Listed here are 10 crystals that contain sulfur together with their density of states near the Fermi level, mean nearest-neighbour distance and band gap, which were obtained from PBE calculations in VASP. As for the mean atomic mass, it is fixed by the formula and does not depend on the calculations.

| crystal | structure | DOS within 0.2 eV of the Fermi level (states/eV per atom) | mean atomic mass (u) | mean nearest-neighbour distance (Å) | band gap (eV) |
|---|---|---|---|---|---|
| HfMoS5 | I4mm | 0.546 | 62.11 | 2.293 | 0.00 |
| V2NiS4 | C2/m | 0.784 | 41.26 | 2.331 | 0.00 |
| Ti2P4S | P-6m2 | 0.658 | 35.96 | 2.353 | 0.00 |
| HfTi2PbS6 | P4/mmm | 0.575 | 67.38 | 2.540 | 0.00 |
| BePbS2 | R-3m | 0.073 | 70.08 | 2.553 | 0.00 |
| Na2ZrWS4 | P-6m2 | 0.725 | 56.16 | 2.595 | 0.00 |
| Zn3CdTe2S2 | P4/mmm | 0.329 | 78.48 | 2.683 | 0.00 |
| ZnSnSeS | P4/mmm | 0.232 | 73.78 | 2.783 | 0.00 |
| In4Se2SI | Cm | 0.503 | 97.02 | 2.784 | 0.00 |
| Cd3Te2S | P-3m1 | 0.297 | 104.08 | 2.931 | 0.00 |

With 2.931 Å, Cd3Te2S shows the largest mean nearest-neighbour distance in the table, while the smallest mean nearest-neighbour distance, 2.293 Å, belongs to HfMoS5. In most cases, a larger mean nearest-neighbour distance goes together with a higher mean atomic mass. Compared with HfMoS5, Ti2P4S has a larger mean nearest-neighbour distance (2.353 Å vs. 2.293 Å) and still a lower mean atomic mass (35.96 u vs. 62.11 u), contrary to the trend. The band gaps reported here were obtained with PBE, which usually gives smaller values than are measured.